Ionisation energy and band gap of single layers

Each row is one of 8 single layers, and the columns give its ionisation energy and band gap as calculated with PBE using Quantum ESPRESSO. Before these calculations, the structures had been relaxed with a different method, LDA.

| crystal | ionisation energy (eV) | band gap (eV) |
|---|---|---|
| TiO2 | 8.32 | 2.9 |
| MoS2 | 5.91 | 1.9 |
| MoSeS | 5.55 | 1.8 |
| BiSbTe3 | 5.05 | 0.8 |
| SnSe2 | 5.91 | 0.8 |
| MnSnP2Se4S2 | 4.85 | 0.7 |
| MnSnP2Se6 | 4.77 | 0.7 |
| BiSbSe3 | 5.47 | 0.6 |

TiO2 has the largest band gap, 2.9 eV, and BiSbSe3 the smallest, 0.6 eV. Crystals with a higher ionisation energy mostly have a larger band gap as well. An exception is SnSe2: its ionisation energy is higher than that of MoSeS (5.91 eV against 5.55 eV), yet its band gap is smaller (0.8 eV against 1.8 eV). MoSeS and BiSbSe3 have nearly the same ionisation energy (5.55 eV and 5.47 eV), but their band gap differs clearly: 1.8 eV against 0.6 eV.